# Computed mean nearest-neighbour distance and formation energy for a set of crystals of space group Pmm2

Calculations with PBEsol in VASP provided the mean nearest-neighbour distance and formation energy of 16 crystals of space group Pmm2, which are presented in the following table.

| crystal | mean nearest-neighbour distance (Å) | formation energy (eV/atom) |
|---|---|---|
| NiAg3 | 2.732 | 0.18 |
| TaNbGe2 | 2.707 | -0.26 |
| SiSn2Pb | 2.702 | 0.23 |
| CoPtW2 | 2.671 | -0.10 |
| IrRu3 | 2.642 | -0.05 |
| Ti4SiGe3 | 2.577 | -0.45 |
| Zn3HgTe3S | 2.502 | -0.37 |
| CoNi2Pd | 2.485 | 0.08 |
| Zn3AsP | 2.451 | -0.08 |
| NiIrSiGe | 2.428 | -0.42 |
| KGaTeO | 2.312 | -1.05 |
| Sr2NbSnO6 | 2.155 | -2.61 |
| Ta2Nb2CN2 | 2.155 | -0.98 |
| NbCr2MoN4 | 2.084 | -0.78 |
| Hf3GeO8 | 1.949 | -3.08 |
| TiFeSb2O6 | 1.923 | -1.74 |

The formation energy ranges from -3.08 eV/atom for Hf3GeO8 to 0.23 eV/atom for SiSn2Pb. Crystals with a higher formation energy tend to have a larger mean nearest-neighbour distance as well, although the trend is not without exceptions. CoNi2Pd and TaNbGe2 go against this tendency. CoNi2Pd has the higher formation energy of the two (0.08 eV/atom against -0.26 eV/atom). Yet its mean nearest-neighbour distance is smaller: 2.485 Å against 2.707 Å.